We calculated the band gap and formation energy of 17 crystals that contain barium with PBE, running VASP 6.6.1, and the values are set out in the table below.

| crystal | band gap (eV) | formation energy (eV/atom) |
|---|---|---|
| BaLiPrTeO6 (F-43m) | 0.00 | −2.214 |
| Ba2YZn4O8 (Cmmm) | 0.00 | −1.961 |
| BaSrGa8 (C2/m) | 0.00 | −0.435 |
| BaCaMg2Zn2 (Amm2) | 0.00 | −0.128 |
| BaCaZrHfO6 (Pmmm) | 3.36 | −3.267 |
| Ba2AlPSe6 (P4/mmm) | 0.00 | −0.869 |
| BaTiO3 (Amm2) | 2.34 | −3.098 |
| BaZrAu2Se4 (Imm2) | 0.00 | −0.779 |
| Ba2CuTe3 (P-6) | 0.00 | −0.820 |
| BaCaSb4 (Pm) | 0.00 | −0.655 |
| Ba2VGaO6 (Pmm2) | 0.97 | −2.449 |
| Ba2CaPbO (P4/mmm) | 0.00 | −1.363 |
| Ba2SrSn3O9 (Cmmm) | 0.61 | −2.171 |
| Ba3ZrHf2O9 (P-3m1) | 3.37 | −3.352 |
| BaGa5 (P6/mmm) | 0.00 | −0.299 |
| Ba2YCu5S6 (C2/m) | 0.91 | −1.105 |
| BaSb2 (Cmmm) | 0.00 | −0.641 |

Where the formation energy was higher, the band gap was mostly smaller. An exception was found in Ba2YCu5S6 and BaLiPrTeO6. Although the formation energy was higher for Ba2YCu5S6 (−1.105 eV/atom) than for BaLiPrTeO6 (−2.214 eV/atom), the band gap of Ba2YCu5S6 was larger: 0.91 eV against 0.00 eV.

Of all the crystals listed, BaCaMg2Zn2 had the highest formation energy and Ba3ZrHf2O9 the lowest. Splitting the table into the 8 crystals that contain oxygen and the rest gave mean values of the formation energy of −2.484 eV/atom and −0.637 eV/atom, respectively.